### Maximum zone-centre phonon frequency without LO shift and transverse speed of sound across crystals with the cubic Laves structure, calculated values

I ran r2SCAN calculations in VASP 6.6.1 for 7 crystals with the cubic Laves structure and collected their maximum zone-centre phonon frequency without LO shift and transverse speed of sound in the table below.

```
crystal  max. phonon at Γ, no LO shift (cm⁻¹)  transverse speed of sound (km/s)
ScAl2                                   473.2                             5.071
YAl2                                    391.7                             4.122
ZrCr2                                   329.0                             2.658
ZrMo2                                   325.6                             2.647
ZrW2                                    257.9                             2.615
YNi2                                    251.7                             2.550
Au2Pb                                   173.7                             1.169
```

Ordered by maximum zone-centre phonon frequency without LO shift, the crystals fall in exactly the same sequence as when ordered by transverse speed of sound. In ZrCr2 329.0 cm⁻¹, ZrMo2 325.6 cm⁻¹, ZrW2 257.9 cm⁻¹, where a single element is replaced by the next one down its group each time, the maximum zone-centre phonon frequency without LO shift decreases throughout.